### Table of computed minimum direct gaps for crystals that contain strontium

Below we give the minimum direct gaps for 7 crystals that contain strontium, as calculated with HSE06@PBE in GPAW. A preceding relaxation with r2SCAN provides the crystal structures used here. We derive the mean atomic mass from each formula, independently of the calculations. Calculations of this kind leave open whether each of these crystals can be synthesised. Some of them exist only as computed structures.

```
crystal    structure  mean atomic mass (u)  minimum direct gap (eV)
BaSrZr2O6       Amm2                 50.34                    5.430
Sr2NbBiO6       I4/m                 57.31                    3.485
K2SrC2O6        R-3m                 25.98                    5.796
SrAl2Se4        Cccm                 65.35                    4.010
SrSe       rock salt                 83.30                    3.789
SrMoSe4       I4_1/a                 83.24                    1.243
SrH2        fluorite                 29.88                    4.047
```

- A higher mean atomic mass mostly goes with a smaller minimum direct gap in this set.
- Compared with SrH2, BaSrZr2O6 has a higher mean atomic mass (50.34 u against 29.88 u), yet a larger minimum direct gap (5.430 eV against 4.047 eV), contrary to the trend.
- We split the table into the 3 crystals that contain selenium and the others. Their mean minimum direct gap is 3.014 eV and 4.689 eV, respectively.
- The minimum direct gap separates SrSe (3.789 eV) from SrMoSe4 (1.243 eV), even though their mean atomic mass nearly matches (83.30 u and 83.24 u).
- Of all entries, K2SrC2O6 shows the largest minimum direct gap, at 5.796 eV, while SrMoSe4 shows the smallest minimum direct gap, at 1.243 eV.